# Computed values of lattice parameters a for crystals with the zinc-blende structure

The table below lists the lattice parameters a of 8 crystals with the zinc-blende structure, as calculated with LDA in VASP. It should be kept in mind that the mean atomic mass depends only on the formula and is not a computed result.

```
crystal	a (Å)	mean atomic mass (u)
GaSb	6.057	95.74
HgTe	6.448	164.09
ZrCu	5.688	77.39
WP	5.347	107.41
KBr	7.132	59.50
NaH	5.068	12.00
GdO	5.259	86.62
InP	5.828	72.90
```

If the crystals are sorted by lattice parameter a, the values of mean atomic mass show no recognisable trend. The lattice parameter a ranges from 5.068 Å for NaH to 7.132 Å for KBr.